# Films with (001) faces compared by ionisation energy, minimum direct gap and electron affinity

The table lists the ionisation energy, minimum direct gap and electron affinity of 9 films with (001) faces, all calculated with r2SCAN in VASP. Structures used here come from earlier relaxations with PBEsol.

| crystal | crystal structure | film | ionisation energy (eV) | minimum direct gap (eV) | electron affinity (eV) |
|---|---|---|---|---|---|
| CsBr(001) | rock salt | 7.2 Å | 5.91 | 5.05 | 0.855 |
| AlN(001) | rock salt | 6.1 Å | 5.03 | 3.70 | 1.327 |
| MgS(001) | rock salt | 15.5 Å | 5.72 | 3.78 | 2.251 |
| CaSe(001) | rock salt | 11.8 Å | 5.01 | 2.60 | 2.412 |
| Sc2GaN3(001) | I4/mmm | 19.7 Å | 3.58 | 0.65 | 2.936 |
| Na4SnS4(001) | P-42_1c | 13.9 Å | 6.18 | 2.59 | 3.587 |
| LiGaO2(001) | I4_1/amd | 10.7 Å | 5.83 | 2.75 | 3.666 |
| SiGe(001) | C2/m | 13.4 Å, H-capped | 4.86 | 1.38 | 3.676 |
| TaNO(001) | P2_1/c | 7.7 Å | 7.17 | 2.20 | 4.976 |

The minimum direct gap spans from 0.65 eV for Sc2GaN3(001) to 5.05 eV for CsBr(001). Crystals with a larger electron affinity mostly have a smaller minimum direct gap. LiGaO2(001) and Sc2GaN3(001) go against this tendency. LiGaO2(001) has the larger electron affinity (3.666 eV against 2.936 eV), yet its minimum direct gap, 2.75 eV, is larger than that of Sc2GaN3(001), 0.65 eV.